Calculations with PBE in VASP yielded the maximum gap near the Fermi level and distance to the site's neighbours of 16 sulfur-doped crystals, which are listed below.

<table>
<tr><th>crystal</th><th>crystal structure</th><th>defect</th><th>max. gap near the Fermi level (eV)</th><th>mean distance to neighbours (Å)</th></tr>
<tr><td>Ga2AsP</td><td>P3m1</td><td>S-doped, cell of 36 atoms</td><td>0.4</td><td>2.51</td></tr>
<tr><td>Mg2PCl</td><td>R3m</td><td>S-doped, cell of 28 atoms</td><td>0.5</td><td>2.50</td></tr>
<tr><td>AlIn2AsP2</td><td>P3m1</td><td>S-doped, cell of 24 atoms</td><td>0.6</td><td>2.60</td></tr>
<tr><td>Zn2PI</td><td>–</td><td>S-doped, sheet, cell of 36 atoms</td><td>0.6</td><td>2.45</td></tr>
<tr><td>As2Se3</td><td>–</td><td>S-doped, sheet, cell of 30 atoms</td><td>0.7</td><td>2.49</td></tr>
<tr><td>Sb2Te2Se</td><td>–</td><td>S-doped, sheet, cell of 35 atoms</td><td>0.8</td><td>2.71</td></tr>
<tr><td>Bi2Sb4Te3Se6</td><td>–</td><td>S-doped, sheet, cell of 30 atoms</td><td>0.8</td><td>2.69</td></tr>
<tr><td>In2IBr</td><td>Amm2</td><td>S-doped, cell of 24 atoms</td><td>0.9</td><td>2.63</td></tr>
<tr><td>Si3Ge3N8</td><td>R-3m</td><td>S-doped, cell of 28 atoms</td><td>1.0</td><td>2.21</td></tr>
<tr><td>Hf3N4</td><td>I-43d</td><td>S-doped, cell of 28 atoms</td><td>1.1</td><td>2.56</td></tr>
<tr><td>MgHgF4</td><td>Cmmm</td><td>S-doped, −0.8% biaxial strain in the (100) plane, cell of 24 atoms</td><td>1.1</td><td>2.36</td></tr>
<tr><td>AlAs</td><td>zinc blende</td><td>S-doped, cell of 32 atoms</td><td>1.4</td><td>2.48</td></tr>
<tr><td>CsCaYTe3</td><td>Cmcm</td><td>S-doped, cell of 36 atoms</td><td>1.5</td><td>2.78</td></tr>
<tr><td>CsLaNF</td><td>R3m</td><td>S-doped, cell of 28 atoms</td><td>1.6</td><td>2.89</td></tr>
<tr><td>AlP</td><td>zinc blende</td><td>S-doped, cell of 54 atoms</td><td>1.6</td><td>2.45</td></tr>
<tr><td>BN</td><td>I-4m2</td><td>S-doped, −2% biaxial strain in the (001) plane, cell of 32 atoms</td><td>3.4</td><td>1.79</td></tr>
</table>

A comparison of the maximum gap near the Fermi level with the distance to the site's neighbours reveals no clear trend for the crystals listed. The mean distance to the site's neighbours is 2.73 Å for the 3 crystals that contain tellurium and 2.46 Å for the rest of the set.